## Maximum shift of a host atom, defect formation energy, outward shift of the neighbours and density of states near the Fermi level of strontium vacancies

For 11 strontium vacancies we have calculated the maximum shift of a host atom, defect formation energy, outward shift of the neighbours and density of states near the Fermi level with r2SCAN, using VASP, and the results are collected in the following table.

```
crystal    crystal structure                        defect  max. shift of a host atom (Å)  defect formation energy (eV)  mean outward shift of neighbours (Å)  DOS within 0.4 eV of the Fermi level (states/eV per atom)
SrAl2Si2               P-3m1  Sr vacancy, cell of 29 atoms                          0.036                           3.7                                -0.025                                                        0.2
SrCa3             Cu3Au type  Sr vacancy, cell of 31 atoms                          0.040                           1.4                                -0.040                                                        1.2
SrN2                  I4/mmm  Sr vacancy, cell of 23 atoms                          0.055                           1.0                                 0.047                                                        0.5
SrAl4                 I4/mmm  Sr vacancy, cell of 24 atoms                          0.057                           2.8                                -0.020                                                        0.3
SrAlSi                 P-6m2  Sr vacancy, cell of 23 atoms                          0.058                           2.8                                 0.016                                                        0.3
SrCuSb              P6_3/mmc  Sr vacancy, cell of 23 atoms                          0.068                           3.6                                -0.020                                                        0.3
SrCuP               P6_3/mmc  Sr vacancy, cell of 23 atoms                          0.075                           3.6                                -0.021                                                        0.2
SrYPb6                 Fm-3m  Sr vacancy, cell of 31 atoms                          0.148                           2.0                                -0.148                                                        0.5
SrCa                  P4/mmm  Sr vacancy, cell of 31 atoms                          0.197                           1.2                                -0.049                                                        1.2
Sr2ZrRuO6               I4/m  Sr vacancy, cell of 29 atoms                          0.266                           5.9                                 0.057                                                        0.2
SrPt2            cubic Laves  Sr vacancy, cell of 23 atoms                          0.340                          -0.8                                -0.044                                                        0.5
```

We can see a general tendency here: where the defect formation energy is higher, the density of states near the Fermi level is mostly lower. Looking closely, the Sr vacancy in SrCa3 and the Sr vacancy in SrPt2 do not fit the pattern. The defect formation energy is 1.4 eV for the Sr vacancy in SrCa3 and -0.8 eV for the Sr vacancy in SrPt2, while the density of states near the Fermi level is 1.2 states/eV per atom for the Sr vacancy in SrCa3 and 0.5 states/eV per atom for the Sr vacancy in SrPt2, so the density of states near the Fermi level of the Sr vacancy in SrCa3 is higher. The defect formation energy ranges from -0.8 eV for the Sr vacancy in SrPt2 up to 5.9 eV for the Sr vacancy in Sr2ZrRuO6.